# Band gap, volume per atom and Young's modulus of crystals that contain gallium

The table lists 10 crystals that contain gallium. For each, it gives the band gap, volume per atom and Young's modulus. All values were calculated with AM05 in SIESTA 5.4.2.

| crystal | structure | band gap (eV) | volume per atom (Å³) | Young's modulus (GPa) |
|---|---|---|---|---|
| GaSb | wurtzite | 0.000 | 29.2 | 77 |
| LiGa | Fd-3m | 0.000 | 14.8 | 82 |
| ScGaN2 | R-3m | 1.386 | 10.4 | 287 |
| GaIn3P4 | P-43m | 0.874 | 24.4 | 92 |
| Ga2InSb3 | Imm2 | 0.000 | 31.1 | 70 |
| Sc2GaInO6 | R-3 | 3.237 | 12.3 | 169 |
| GaIn2Sb3 | P3m1 | 0.000 | 33.4 | 60 |
| LiGa2Pt | Heusler | 0.000 | 14.2 | 97 |
| LiGa2Pd | Heusler | 0.000 | 14.2 | 85 |
| GaCu6Sb | Pmm2 | 0.000 | 13.2 | 134 |

The top value of the Young's modulus belongs to ScGaN2: 287 GPa. The bottom value belongs to GaIn2Sb3: 60 GPa. Compare the volume per atom with the Young's modulus. Crystals with a larger volume per atom mostly have a lower Young's modulus. This is a tendency, not a rule. Not every pair fits. GaIn3P4 has the larger volume per atom, 24.4 Å³ compared with 14.8 Å³ for LiGa. Its Young's modulus, 92 GPa, is higher than the 82 GPa of LiGa.